### Distance to the site's neighbours and change in volume per atom across point defects in crystals that contain lanthanum

The numbers below are calculated, not measured: distance to the site's neighbours and change in volume per atom for 18 point defects in crystals that contain lanthanum, obtained with PET-OMat-S in UPET.

| crystal | crystal structure | defect | mean distance to neighbours (Å) | change in volume (%) |
|---|---|---|---|---|
| LaTiNO2 | I2_12_12_1 | 12.5% Cl | 2.38 | 7.512 |
| LaMnSi | P4/nmm | 25% In | 2.71 | 6.101 |
| LaNbSi2O8 | I-4m2 | In-doped, cell of 36 atoms | 2.01 | 4.664 |
| BaLa2PdO5 | P4/mbm | Cl-doped, cell of 36 atoms | 2.27 | 3.095 |
| LaYO3 | P-3m1 | Sr-doped, cell of 30 atoms | 2.69 | 1.568 |
| La4MgS6O | P6_3mc | Bi-doped, cell of 48 atoms | 2.83 | 1.388 |
| LaCuSeO | P4/nmm | 12.5% Sr | 2.50 | 1.172 |
| LaCuSO | Cmme | 12.5% Mg, +0.5% biaxial strain in the (110) plane | 2.44 | 0.783 |
| Ba2LaTaO6 | R-3 | Hf-doped, cell of 40 atoms | 2.10 | 0.757 |
| La2FeCoSi2 | P-4m2 | Ge-doped, cell of 24 atoms | 2.41 | 0.709 |
| KLaTi2O6 | P4/mmm | 4.17% N | 1.92 | 0.667 |
| LaPd2Si2 | I4/mmm | 10% Al, +1.5% biaxial strain in the (001) plane | 2.55 | 0.394 |
| LaNbO4 | I4_1/a | 25% Hf | 1.98 | 0.372 |
| LaMgGa | P-62m | Sn-doped, cell of 27 atoms | 3.32 | 0.166 |
| LaCrGe3 | P6_3/mmc | 16.7% Ni | 2.49 | -0.228 |
| LaMg2Al3 | P6/mmm | Zn-doped, cell of 36 atoms | 2.76 | -0.982 |
| La2Ti2O7 | Cmc2_1 | Ga-doped, cell of 44 atoms | 1.99 | -1.077 |
| LaAlO3 | Imma | 25% Ca | 2.70 | -1.182 |

The largest change in volume per atom in the table belongs to LaTiNO2 with 12.5% Cl (7.512 %). The smallest belongs to LaAlO3 with 25% Ca (-1.182 %). In this table I can't see any clear relation between change in volume per atom and distance to the site's neighbours.